Net spin moments per atom across a set of crystals that contain oxygen

For 18 crystals that contain oxygen, the net spin moments per atom were calculated with LDA using Quantum ESPRESSO 7.5, and the results are collected in the following table. The geometries were taken from an earlier relaxation with PBEsol. Of the quantities in the table, the mean atomic mass is the one that follows from the formula rather than from a calculation.

| crystal | structure | mean atomic mass (u) | net moment per atom (μB) |
|---|---|---|---|
| MgCuO2 | P3m1 | 30.0 | 0.06 |
| TiNb2VO8 | Cm | 34.4 | 0.17 |
| CrSbO3 | R3c | 44.4 | 0.00 |
| Cr2CoNiO8 | C2/m | 29.1 | 0.09 |
| Sr3Mn2Br2O5 | I4/mmm | 51.0 | 0.66 |
| Na2FeO3 | Cmc2_1 | 25.0 | 0.00 |
| Sr2RuSnO6 | Fm-3m | 49.1 | 0.19 |
| Li2TaOsO6 | R3 | 48.1 | 0.14 |
| Zn5CoO6 | P3m1 | 40.2 | 0.25 |
| MgNiO2 | R-3m | 28.7 | 0.50 |
| TiNbSn2O6 | P4/mmm | 47.4 | 0.00 |
| TiNbVWO8 | Pm | 42.0 | 0.15 |
| VO2 | P4_2/mnm | 27.6 | 0.32 |
| Sr2HfMnO6 | P4/mmm | 50.5 | 0.30 |
| CdCoO2 | P3m1 | 50.8 | 0.76 |
| Co3O4 | Fd-3m | 34.4 | 0.00 |
| AlFe2O4 | spinel | 29.0 | 1.29 |
| LiCrO2 | R-3m | 22.7 | 0.75 |

Within this set, the net spin moment per atom of a crystal gives little indication of its mean atomic mass. CdCoO2 and LiCrO2 have almost the same net spin moment per atom, 0.76 μB and 0.75 μB, yet their values of the mean atomic mass differ clearly, at 50.8 u and 22.7 u.

Calculations of this kind do not show whether all of these crystals can actually be made, and some of them exist only on paper.